# Lead-doped crystals: change in volume per atom, substitution energy and distance to the site's neighbours

The values in the table are computed ones: the change in volume per atom, substitution energy and distance to the site's neighbours of 16 lead-doped crystals, from PET-OMat-S+D3(BJ) runs in UPET.

```
crystal       crystal structure                                                                defect  change in volume (%)  substitution energy (eV)  mean distance to neighbours (Å)
LaAuO2                 P6_3/mmc                                            Pb-doped, cell of 32 atoms                   0.6                     6.733                           2.5312
GaIn2AsP2                    Cm                                            Pb-doped, cell of 36 atoms                   0.9                     1.249                           2.6635
La2AgIrSb2                  R3m                                            Pb-doped, cell of 24 atoms                   3.4                     1.546                           3.2124
NaSrIn3P4                 P-43m                                            Pb-doped, cell of 36 atoms                   3.0                     2.343                           2.6635
Ga3InTe4                   P3m1                                            Pb-doped, cell of 32 atoms                   1.7                     0.926                           2.9444
Al2Ga3In3As8               P3m1                                            Pb-doped, cell of 48 atoms                   1.5                     1.235                           2.7776
Sc2AlGaO6                    R3                                            Pb-doped, cell of 40 atoms                   5.4                     6.950                           2.2404
NaBr                  rock salt                                            Pb-doped, cell of 32 atoms                   2.2                     3.279                           3.0482
SrLaAlO4                   I4mm                                            Pb-doped, cell of 35 atoms                   5.5                     8.409                           2.1487
Ga2S3                        Cc                                            Pb-doped, cell of 30 atoms                   3.1                     2.078                           2.7105
InTe                   P6_3/mmc  Pb-doped, −1.2% biaxial strain in the (0001) plane, cell of 32 atoms                   0.4                     0.878                           2.9634
ScAlSe3                    P3m1                                            Pb-doped, cell of 35 atoms                   3.2                     1.751                           2.8351
GaInSbP                      Pm                                            Pb-doped, cell of 32 atoms                   1.0                     0.928                           2.8281
YPtSb              half-Heusler                                            Pb-doped, cell of 24 atoms                   0.5                     1.120                           2.8670
Al3GaB2N6                    Cm                                            Pb-doped, cell of 36 atoms                   3.4                     6.944                           2.1128
TiSnF8                     Cmmm                                            Pb-doped, cell of 40 atoms                   4.3                     7.284                           2.0921
```

The distance to the site's neighbours spans the range from 2.0921 Å for Pb-doped TiSnF8 to 3.2124 Å for Pb-doped La2AgIrSb2. If you compare two crystals from the table, the one with the higher substitution energy usually has the smaller distance to the site's neighbours.

An example that breaks the trend is Pb-doped NaBr, which has a higher substitution energy than Pb-doped Al2Ga3In3As8 (3.279 eV and 1.235 eV) but a distance to the site's neighbours that is larger (3.0482 Å and 2.7776 Å). Averaged over the 3 crystals that contain oxygen, the distance to the site's neighbours is 2.3068 Å. For the remaining crystals the average is 2.7476 Å.

We treat the defects as neutral, and the defect energies assume that atoms are exchanged with the pure elements.